Gap between filled and empty levels, maximum shift of a host atom and outward shift of the neighbours for a set of tantalum vacancies

Here are 10 tantalum vacancies with their gap between filled and empty levels, maximum shift of a host atom and outward shift of the neighbours. None of these numbers were measured. They come from PBEsol calculations run in VASP.

\begin{tabular}{lrrrrr}
\hline
crystal & crystal structure & defect & gap between filled and empty levels (eV) & max. shift of a host atom (Å) & mean outward shift of neighbours (Å) \\
\hline
TaFeSb & I-4m2 & Ta vacancy, −0.5\% biaxial strain in the (001) plane, cell of 23 atoms & 0.00 & 0.0 & 0.0 \\
TaNb2P3 & Cm & Ta vacancy (site 1 of 2), cell of 35 atoms & 0.00 & 0.1 & -0.1 \\
BaLi2Ta2O7 & I4/mmm & Ta vacancy, cell of 23 atoms & 0.00 & 0.2 & 0.1 \\
CaZrTa2O8 & C2 & Ta vacancy (site 2 of 2), cell of 23 atoms & 0.00 & 0.3 & 0.2 \\
NaTaGeO5 & C2/c & Ta vacancy, cell of 31 atoms & 0.19 & 0.7 & -0.1 \\
YTaO4 & P2/c & Ta vacancy, cell of 23 atoms & 0.00 & 0.7 & 0.3 \\
YScTa2O8 & P2 & Ta vacancy (site 1 of 2), cell of 23 atoms & 0.00 & 0.9 & 0.3 \\
TaAgO3 & R-3c & Ta vacancy, cell of 39 atoms & 0.04 & 1.0 & 0.2 \\
LaTaO4 & P2\_1/c & Ta vacancy, cell of 23 atoms & 0.80 & 1.4 & -0.2 \\
Ta2O5 & C2/c & Ta vacancy, cell of 27 atoms & 0.83 & 1.8 & -0.3 \\
\hline
\end{tabular}

There is a clear trend. A larger gap between filled and empty levels tends to come with a smaller outward shift of the neighbours. A few crystals may break it. Not every crystal fits. The Ta vacancy in TaAgO3 has a larger gap between filled and empty levels than the Ta vacancy in TaNb2P3, 0.04 eV against 0.00 eV. Yet its outward shift of the neighbours is larger, 0.2 Å against -0.1 Å.